**Crystals of space group Fdd2: calculated volume per atom, band gap on the k-point mesh and formation energy**

For 12 crystals of space group Fdd2, the table gives the volume per atom, band gap on the k-point mesh and formation energy as we calculate them with PBE+U, using VASP 6.6.1. Zero stands for any gap under 0.1 eV.

```
crystal     volume per atom (Å³)  gap on the k-point mesh (eV)  formation energy (eV/atom)
NaLiMnO3                    9.84                           1.6                      -2.013
V2CdAs2O10                 12.45                           1.7                      -1.967
Mn2Fe2O7                   13.05                           1.0                      -1.552
Na2CoSi2O6                 13.42                           3.1                      -2.627
Mn3CdTeO8                  13.52                           0.4                      -1.642
Fe2Mo2O7                   13.98                           2.0                      -1.815
V2Fe2O7                    14.02                           1.8                      -2.098
Na2CoGe2O6                 14.52                           2.0                      -2.011
NaTiMn2F10                 14.99                           0.0                      -3.197
K2NiC2O6                   15.60                           3.7                      -1.914
K2FeC2O6                   16.02                           3.6                      -1.982
Na2CoSn2O6                 16.78                           0.8                      -1.814
```

Sorting by band gap on the k-point mesh leaves the volume per atom without a clear pattern. Down the group, the volume per atom grows step by step: Na2CoSi2O6 13.42 Å³, Na2CoGe2O6 14.52 Å³, Na2CoSn2O6 16.78 Å³. We split the table into the 4 crystals that contain manganese and the others. The mean volume per atom is 12.85 Å³ for the first group and 14.60 Å³ for the second. The volume per atom is largest for Na2CoSn2O6, at 16.78 Å³, and smallest for NaLiMnO3, at 9.84 Å³.